## Minimum direct gaps in a set of crystals that contain scandium

The minimum direct gaps shown for the following 10 crystals that contain scandium were obtained by calculation, with PBE0 as the method and VASP as the code. The crystal structures had been relaxed with r2SCAN before these calculations. The mean atomic mass comes from the formula of each crystal rather than from the calculations.

| crystal | structure | mean atomic mass (u) | minimum direct gap (eV) |
|---|---|---|---|
| Sc2Se3 | Pnma | 65.4 | 1.7 |
| ScAlGaInAs4 | Pm | 69.5 | 2.0 |
| ScAg2AsS4 | P2/m | 58.0 | 2.1 |
| ScIn5N6 | P31m | 58.6 | 2.3 |
| Sc4AlIn3N8 | Pm | 41.5 | 3.1 |
| Y3ScGa2N6 | C2/m | 44.6 | 3.1 |
| Sc3AlN4 | C2/m | 27.2 | 3.1 |
| YScC3N6 | Cm | 23.1 | 4.2 |
| Sc2O3 | Pbcn | 27.6 | 6.2 |
| La4LuSc3O12 | P-1 | 52.9 | 6.6 |

Among these crystals, La4LuSc3O12 has the largest minimum direct gap (6.6 eV) and Sc2Se3 the smallest (1.7 eV). As a rule, the mean atomic mass is lower where the minimum direct gap is larger, though the trend is not strict. The trend does not hold for La4LuSc3O12 and Sc3AlN4. Although La4LuSc3O12 has a larger minimum direct gap (6.6 eV versus 3.1 eV), its mean atomic mass is higher, at 52.9 u compared with 27.2 u.